# Results for crystals that contain aluminium: Poisson's ratio, volume per atom and Debye temperature

We calculated the Poisson's ratio, volume per atom and Debye temperature of 18 crystals that contain aluminium with SevenNet-0, using SevenNet, and the results are given below.

| crystal | Poisson's ratio | volume per atom (Å³) | elastic Debye temperature (K) |
|---|---|---|---|
| Ti6AlSn (P-6m2) | 0.4303 | 17.41 | 231.3 |
| AlRhRu (Pmmm) | 0.4133 | 17.18 | 284.2 |
| AlIn2Cu3O6 (C2/m) | 0.3763 | 12.93 | 358.9 |
| Al2GaAg3Se6 (C2) | 0.3637 | 25.52 | 193.1 |
| AlCuTe2 (P3m1) | 0.3545 | 28.03 | 192.6 |
| Nb6AlSb (F4_132) | 0.3457 | 18.26 | 354.2 |
| Al2GeSe (I-42d) | 0.3403 | 23.80 | 254.8 |
| Al5GaAs2N4 (P31m) | 0.3350 | 14.50 | 412.9 |
| Al3InBP5 (Cm) | 0.3334 | 19.62 | 408.6 |
| Mg2AlGaIn2O8 (Pm) | 0.3332 | 11.79 | 484.6 |
| AlGa2P3 (I-4m2) | 0.3309 | 20.89 | 349.2 |
| YAlO3 (R-3) | 0.3237 | 11.60 | 552.2 |
| LaY2AlO6 (Cmc2_1) | 0.3143 | 14.15 | 434.4 |
| Al2AsP (P-4m2) | 0.3102 | 22.11 | 410.6 |
| AlGaInAs3 (Cm) | 0.3089 | 25.53 | 251.2 |
| CaLaAlO4 (I4mm) | 0.2779 | 12.32 | 549.6 |
| ScAl3O6 (R3) | 0.2765 | 9.45 | 820.5 |
| CaZrAl2O6 (P4/mmm) | 0.2614 | 10.06 | 758.1 |

For Poisson's ratio, the extremes were Ti6AlSn at 0.4303 and CaZrAl2O6 at 0.2614. Where the Poisson's ratio was higher, the Debye temperature was usually lower.

One exception was Al5GaAs2N4: its Poisson's ratio was higher than that of AlGaInAs3 (0.3350 against 0.3089), yet its Debye temperature was higher (412.9 K against 251.2 K). CaLaAlO4 (0.2779) and ScAl3O6 (0.2765) were close in Poisson's ratio but far apart in Debye temperature, at 549.6 K and 820.5 K. The mean Poisson's ratio was 0.3090 for the 7 crystals that contain oxygen, against 0.3515 for the rest. Calculations of this kind do not tell whether every crystal here can be made. Some of them exist only on paper.